Each row of the table is one of 11 point defects in crystals that contain selenium. The columns give the density of states near the Fermi level, distance to the site's neighbours and change in volume per atom. All entries were obtained with PBEsol in VASP.

| crystal | crystal structure | defect | DOS within 0.4 eV of the Fermi level (states/eV per atom) | mean distance to neighbours (Å) | change in volume (%) |
|---|---|---|---|---|---|
| KCu4Se3 | P4/mmm | Hf-doped, cell of 32 atoms | 0.24 | 2.9895 | -6.4 |
| PdSe2 | Pa-3 | Co-doped, cell of 24 atoms | 0.58 | 2.3881 | -2.7 |
| InAgSe2 | R-3m | 25% Zn | 0.37 | 2.7191 | -2.1 |
| ZnCuSe2 | R3m | 12.5% P | 0.49 | 2.2651 | -1.9 |
| PdTeSe | P3m1 | 16.7% P | 0.42 | 2.4431 | -1.6 |
| FeSe3C | R-3c | B-doped, cell of 30 atoms | 0.55 | 1.9286 | 0.0 |
| Cu3Se2 | P-42_1m | 12.5% Cl | 0.49 | 2.5607 | 0.5 |
| PtTeSe | Cm | Bi-doped, cell of 27 atoms | 0.35 | 2.7518 | 1.0 |
| Cu2SeS | P3m1 | 16.7% Sb | 0.33 | 2.5287 | 1.4 |
| Cu3AsSe4 | I-42m | I-doped, cell of 32 atoms | 0.43 | 2.7091 | 1.8 |
| MoSeO | P2_13 | 25% In | 0.64 | 2.4263 | 7.6 |

The density of states near the Fermi level and the distance to the site's neighbours tend to move in opposite directions. This holds for most entries. InAgSe2 with 25% Zn does not fit this pattern when set beside Cu2SeS with 16.7% Sb. Its density of states near the Fermi level is higher, 0.37 states/eV per atom against 0.33 states/eV per atom. Its distance to the site's neighbours is larger, 2.7191 Å against 2.5287 Å. Sorted by distance to the site's neighbours, the table starts with B-doped FeSe3C at 1.9286 Å. It ends with Hf-doped KCu4Se3 at 2.9895 Å.